A table of mean nearest-neighbour distance, band gap and electron affinity for films with (001) faces that contain sulfur

The table below collects the mean nearest-neighbour distance, band gap and electron affinity of 12 films with (001) faces that contain sulfur, all of them calculated with r2SCAN in the unnamed code.

| crystal | crystal structure | film | mean nearest-neighbour distance (Å) | band gap (eV) | electron affinity (eV) |
|---|---|---|---|---|---|
| TaInSe2S2(001) | P2_1/c | 6.3 Å | 2.4129 | 0.974 | 4.99 |
| Ba2SrS3(001) | Immm | 13.2 Å | 3.0412 | 2.438 | 1.43 |
| KNa2SbS4(001) | I-42m | 7.8 Å | 2.5845 | 2.879 | 3.64 |
| Bi2SO2(001) | Pnnm | 5.7 Å | 2.2500 | 0.394 | 4.62 |
| Li2SO4(001) | P2_1/c | 7.9 Å | 1.5951 | 6.549 | 0.73 |
| RuS2(001) | Pa-3 | 5.6 Å | 2.2048 | 1.115 | 4.03 |
| PbS(001) | rock salt | 11.9 Å | 2.7053 | 1.764 | 2.88 |
| BaTiS4(001) | C2/c | 11.1 Å | 2.3184 | 1.550 | 3.90 |
| CaSO4(001) | Cmcm | 10.5 Å | 1.6181 | 6.320 | 1.13 |
| La5Bi5S2O18(001) | – | 10 Å, S at the surface | 2.1623 | 0.719 | 5.40 |
| LiCu4As3S4(001) | – | 11 Å, Li at the surface | 2.2298 | 0.227 | 4.25 |
| Ag2SO3(001) | P2_1/c | 14.1 Å | 1.7720 | 2.744 | 3.46 |

The largest mean nearest-neighbour distance in the table belongs to Ba2SrS3(001) and the smallest to Li2SO4(001), the two values being 3.0412 Å and 1.5951 Å. As far as this set of crystals is concerned, the band gap gives no clear indication of the mean nearest-neighbour distance.